Point defects in crystals that contain aluminium: distance to the site's neighbours and change in volume per atom

This entry recorded the distance to the site's neighbours and change in volume per atom of 11 point defects in crystals that contain aluminium. All values were calculated at the PBEsol level with VASP.

```
crystal     crystal structure                                                             defect  mean distance to neighbours (Å)  change in volume (%)
Al6Ga                    R-3m                                         Fe-doped, cell of 28 atoms                            2.767                −2.780
Al3NiRu2                 Cmmm                                                             25% Fe                            2.690                −2.186
TiAl2                I4_1/amd                                         Mo-doped, cell of 24 atoms                            2.807                −0.703
Al2Ga2Sb3P                 Pm                                                           16.7% Sn                            2.636                −0.365
TaAl3                  I4/mmm                                                           6.67% Zn                            2.804                −0.154
Y3Al2InN6                P31m                                                            16.7% O                            2.193                −0.091
Al2Pt                  I4/mmm  Pd-doped, +1% biaxial strain in the (001) plane, cell of 24 atoms                            2.564                −0.033
LaY2AlO6                   R3                                                            8.33% N                            2.239                 0.670
YSc3AlN5                   Cm                                          C-doped, cell of 30 atoms                            2.304                 0.717
Al3P2N                   C222                                          C-doped, cell of 24 atoms                            1.973                 0.927
Al2Ga2SiO8                 Cm                                                            6.25% N                            1.864                 1.109
```

Al2Ga2SiO8 with 6.25% N showed the largest change in volume per atom in the table (1.109 %), while the smallest change in volume per atom, −2.780 %, was found for Fe-doped Al6Ga. The table showed a tendency for crystals of larger distance to the site's neighbours to have a smaller change in volume per atom. Not every crystal followed this tendency. Mo-doped TiAl2, with a distance to the site's neighbours of 2.807 Å, had a larger distance to the site's neighbours than Fe-doped Al6Ga (2.767 Å), yet its change in volume per atom of −0.703 % was larger than the −2.780 % of Fe-doped Al6Ga. The tendency did not hold for TaAl3 with 6.67% Zn and Al3NiRu2 with 25% Fe either. Of the two, TaAl3 with 6.67% Zn had the larger distance to the site's neighbours (2.804 Å, against 2.690 Å for Al3NiRu2 with 25% Fe), and yet the change in volume per atom of TaAl3 with 6.67% Zn, −0.154 %, was larger than the −2.186 % of Al3NiRu2 with 25% Fe. Averaged over the 3 crystals that contain nitrogen, the change in volume per atom was 0.518 %, and over the rest −0.555 %. Fe-doped Al6Ga and TaAl3 with 6.67% Zn had nearly the same distance to the site's neighbours, 2.767 Å and 2.804 Å, but clearly different values of change in volume per atom, −2.780 % and −0.154 %.